The table lists the band gaps of 10 crystals that contain aluminium, as calculated with PBE0 in VASP. All calculations were performed on structures previously relaxed with PBEsol. The values of mean atomic mass were obtained from the formula, not from the calculations.

| crystal | structure | band gap (eV) | mean atomic mass (u) |
|---|---|---|---|
| AlGa2As3 | Imm2 | 2.505 | 65 |
| KHf2AlO6 | P4/mmm | 1.941 | 52 |
| La2ScAlO6 | R-3 | 6.985 | 45 |
| Sc2AlBiO6 | R3 | 4.332 | 42 |
| GaAlP2 | Pmm2 | 2.977 | 40 |
| AlInBN3 | P3m1 | 2.791 | 32 |
| ScAlGaN3 | P3m1 | 3.326 | 31 |
| Sc4AlGaN6 | P4/mmm | 2.061 | 30 |
| Sc2AlN3 | Immm | 2.243 | 26 |
| ScAlSi2O7 | C2 | 7.483 | 22 |

Across these crystals, the mean atomic mass gives no clear indication of the band gap. For the 4 entries that contain oxygen, the mean band gap comes to 5.185 eV. The other entries give a mean of 2.651 eV. The band gap ranges from 1.941 eV for KHf2AlO6 to 7.483 eV for ScAlSi2O7.